**Table of net spin moment per atom, density of states near the Fermi level and degree of spin polarisation near the Fermi level: crystals that contain cobalt**

This table collects 8 crystals that contain cobalt. Their net spin moment per atom, density of states near the Fermi level and degree of spin polarisation near the Fermi level were calculated with SIESTA at the PBEsol level. Unlike the other columns, the mean atomic mass is worked out from the formula alone.

| crystal | structure | net moment per atom (μB) | mean atomic mass (u) | DOS within 0.2 eV of the Fermi level (states/eV per atom) | degree of spin polarisation (%) |
|---|---|---|---|---|---|
| AlCoRu | I4mm | 0.69 | 62.3 | 0.783 | 13 |
| FeCo2Pd3 | Pmm2 | 1.26 | 82.2 | 0.996 | 74 |
| Y2MnCoO6 | P-6m2 | 0.56 | 38.8 | 0.458 | 71 |
| MnCoO2 | I4_1/amd | 1.69 | 36.5 | 1.008 | 41 |
| CoW7 | Im-3m | 0.19 | 168.2 | 0.697 | 14 |
| MnFeCo3Ni3 | P4mm | 1.32 | 58.0 | 1.217 | 1 |
| Co2Cu | I4/mcm | 1.12 | 60.5 | 1.119 | 71 |
| CaCo2P2 | I4/mmm | 0.19 | 44.0 | 0.614 | 24 |

The 3 crystals that contain manganese have a mean net spin moment per atom of 1.19 μB. The others average 0.69 μB. As a rule of thumb for this set, the larger the net spin moment per atom, the higher the density of states near the Fermi level, with some exceptions. One exception is Y2MnCoO6. Its net spin moment per atom is larger than that of CoW7 (0.56 μB against 0.19 μB), yet its density of states near the Fermi level is lower (0.458 states/eV per atom against 0.697 states/eV per atom).